## Substitution energy, change in volume per atom and maximum atomic spin moment of lithium-doped crystals

Here are 7 lithium-doped crystals. Their substitution energy, change in volume per atom and maximum atomic spin moment were calculated with r2SCAN in the unnamed plane-wave code.

<table>
<tr><th>crystal</th><th>crystal structure</th><th>defect</th><th>substitution energy (eV)</th><th>change in volume (%)</th><th>max. spin moment of an atom (μB)</th></tr>
<tr><td>MnPd</td><td>CsCl type</td><td>Li-doped, cell of 32 atoms</td><td>0.93</td><td>0.04</td><td>4.29</td></tr>
<tr><td>Fe</td><td>bcc</td><td>Li-doped, cell of 32 atoms</td><td>1.02</td><td>−0.05</td><td>2.86</td></tr>
<tr><td>GeNi2O4</td><td>spinel</td><td>Li-doped, cell of 28 atoms</td><td>−1.08</td><td>−1.55</td><td>1.65</td></tr>
<tr><td>AlN</td><td>wurtzite</td><td>Li-doped, cell of 72 atoms</td><td>6.18</td><td>0.49</td><td>0.46</td></tr>
<tr><td>SiC</td><td>zinc blende</td><td>Li-doped, cell of 54 atoms</td><td>5.40</td><td>0.88</td><td>0.37</td></tr>
<tr><td>GeO2</td><td>rutile</td><td>Li-doped, cell of 24 atoms</td><td>6.25</td><td>1.41</td><td>0.37</td></tr>
<tr><td>Mg2ZnO3</td><td>P2/m</td><td>Li-doped, cell of 48 atoms</td><td>0.33</td><td>−0.74</td><td>0.09</td></tr>
</table>

A larger change in volume per atom usually goes with a higher substitution energy. Compare Li-doped MnPd and Li-doped Fe: the change in volume per atom of Li-doped MnPd is larger (0.04 % against −0.05 %), while its substitution energy is lower (0.93 eV against 1.02 eV). At 6.25 eV, the substitution energy of Li-doped GeO2 is the highest here. The substitution energy of Li-doped GeNi2O4, −1.08 eV, is the lowest.